For 10 crystals of three elements I computed the formation energy and density of states near the Fermi level with LDA. The calculations were carried out in GPAW 26.7.0, and the table summarizes the results. Unlike the other columns, the mean atomic mass is not a result of the calculations but is fixed by the formula.

\begin{tabular}{lrrr}
\hline
crystal & formation energy (eV/atom) & mean atomic mass (u) & DOS within 0.2 eV of the Fermi level (states/eV per atom) \\
\hline
Hf2TaC3 (P-3m1) & -0.9421 & 95.7 & 0.2 \\
SrPd2Ge2 (I4/mmm) & -0.7576 & 89.1 & 0.6 \\
PdPtSi2 (Pmn2\_1) & -0.6791 & 89.4 & 0.2 \\
MgZnPd2 (Heusler) & -0.6569 & 75.6 & 0.4 \\
Co2NiSi2 (P3m1) & -0.4888 & 46.5 & 0.7 \\
Pd2SiGe (P2\_1) & -0.4210 & 78.4 & 0.3 \\
Ti2CuMo (Heusler) & -0.1376 & 63.8 & 0.8 \\
Al4CuAg (I422) & -0.0836 & 46.6 & 0.3 \\
Ge6SnPb (P3m1) & 0.1243 & 95.2 & 0.1 \\
Cu3Ag3Pb2 (Pmm2) & 0.1587 & 116.1 & 0.3 \\
\hline
\end{tabular}

At 0.8 states/eV per atom, the density of states near the Fermi level of Ti2CuMo is the highest in the table. The lowest density of states near the Fermi level, 0.1 states/eV per atom, belongs to Ge6SnPb. As a rule, though not without exception, a crystal with a higher density of states near the Fermi level has a lower mean atomic mass here. An exception is SrPd2Ge2: its density of states near the Fermi level of 0.6 states/eV per atom is higher than that of Al4CuAg (0.3 states/eV per atom), but its mean atomic mass is higher, 89.1 u compared with 46.6 u.